What follows is a table of volume per atom, band gap and formation energy for 17 crystals that contain scandium, computed with SIESTA at the PBE level. Unlike the other columns, the mean atomic mass is not calculated in these runs. It is derived from the formula alone.

| crystal | structure | volume per atom (Å³) | band gap (eV) | mean atomic mass (u) | formation energy (eV/atom) |
|---|---|---|---|---|---|
| ScInCdO4 | R3m | 14.3 | 1.2 | 48.0 | -2.12 |
| Ba2ScNbSe6 | Fm-3m | 28.2 | 0.0 | 88.6 | -1.55 |
| ScVSn2O6 | P4/mmm | 12.7 | 0.0 | 42.9 | -2.05 |
| Ba2ScBiO6 | P4/mmm | 15.6 | 0.0 | 62.5 | -2.41 |
| ScSn2BiO6 | Imm2 | 15.6 | 0.0 | 58.7 | -1.54 |
| ScNbGe2 | Amm2 | 18.3 | 0.0 | 70.8 | -0.40 |
| ScGaO3 | P6_3/mmc | 11.4 | 2.6 | 32.5 | -2.72 |
| ScInO3 | Cm | 13.1 | 2.1 | 41.6 | -2.59 |
| Y3ScO6 | R-3 | 14.4 | 4.6 | 40.8 | -3.67 |
| ScRe2SiC | Cmcm | 15.1 | 0.0 | 91.5 | -0.36 |
| ScSbO4 | P-4m2 | 11.4 | 0.0 | 38.5 | -2.08 |
| ScTi6Nb | P-6m2 | 18.2 | 0.0 | 53.1 | 0.06 |
| ScZr3N | Cmcm | 19.4 | 0.0 | 66.5 | -0.81 |
| Na3ScBr4F2 | I4/mmm | 34.4 | 3.4 | 47.2 | -2.29 |
| ScHfGaAu | F-43m | 19.4 | 0.0 | 122.5 | -0.51 |
| Ba2Sc3Au3O8 | R32 | 16.1 | 0.2 | 70.5 | -1.93 |
| YSc2In2N5 | Imm2 | 12.9 | 1.3 | 47.8 | -1.15 |

Na3ScBr4F2 and YSc2In2N5 have nearly the same mean atomic mass, 47.2 u and 47.8 u, but clearly different volumes per atom, 34.4 Å³ and 12.9 Å³. Across the table, crystals with a higher mean atomic mass tend to have a larger volume per atom as well, although the trend is not strict. Set against Na3ScBr4F2, ScRe2SiC breaks the pattern: with 91.5 u its mean atomic mass is higher than the 47.2 u of Na3ScBr4F2, but with 15.1 Å³ its volume per atom is smaller than the 34.4 Å³ of Na3ScBr4F2. The 9 crystals that contain oxygen have a mean volume per atom of 13.8 Å³, compared with 20.7 Å³ for the rest.